## Sheets that contain carbon: calculated work function, density of states near the Fermi level, mean nearest-neighbour distance and energy above the bulk

Below are 6 sheets that contain carbon with their work function, density of states near the Fermi level, mean nearest-neighbour distance and energy above the bulk, as calculated using GPAW with PBE+D3(BJ).

```
crystal	form	work function (eV)	DOS within 0.2 eV of the Fermi level (states/eV per atom)	mean nearest-neighbour distance (Å)	energy above the bulk (J/m²)
Nb2CS2	3 layers	5.611	0.3	2.33	0.580
YCI	2 layers	4.356	0.3	2.24	0.287
YCBr	single layer	4.541	0.3	2.17	0.253
As2TeC2	single layer	4.639	0.2	2.08	0.729
HgSiSeC	4 layers	3.989	0.3	2.07	0.441
WSeC	2 layers	4.260	0.3	2.05	0.732
```

As a general tendency, a larger work function goes with a larger mean nearest-neighbour distance in this table. One exception: As2TeC2 has the larger work function (4.639 eV against 4.356 eV for YCI), yet its mean nearest-neighbour distance (2.08 Å) is smaller than that of YCI (2.24 Å).